Elastic constant C44, elastic constant C12 and density of crystals that contain cadmium

We calculated the elastic constant C44, elastic constant C12 and density of 11 crystals that contain cadmium with MACE-MPA-0 in MACE. The table gives the values.

| crystal | structure | C44 (GPa) | C12 (GPa) | density (g/cm³) |
|---|---|---|---|---|
| CdAg | CsCl type | 39 | 68 | 9.435 |
| TiCdNiCu | P4mm | 51 | 103 | 7.785 |
| CaZn5CdCo5 | P3m1 | 38 | 63 | 7.077 |
| CdSe | rock salt | 24 | 37 | 6.714 |
| Ti12TlCd2Sn | P-6m2 | 33 | 122 | 6.473 |
| Cd3SeS2 | P-3m1 | 30 | 46 | 6.100 |
| CdCu2SnO4 | P-3m1 | 12 | 58 | 5.852 |
| Zn3CdO4 | I-42m | 53 | 106 | 5.762 |
| ZrCdB2O6 | R-3 | 44 | 100 | 4.665 |
| Zn4CdTeS4 | R3m | 18 | 40 | 4.520 |
| ScCdSbS | R3m | 11 | 27 | 4.174 |

The elastic constant C12 and the elastic constant C44 mostly rose together: crystals with a higher elastic constant C12 generally showed a higher elastic constant C44. Comparing Ti12TlCd2Sn with ZrCdB2O6 went against the tendency: the elastic constant C12 of Ti12TlCd2Sn was higher (122 GPa against 100 GPa), yet its elastic constant C44 was lower (33 GPa against 44 GPa). A mean elastic constant C12 of 38 GPa was found for the 3 crystals that contain sulfur, and one of 82 GPa for all others.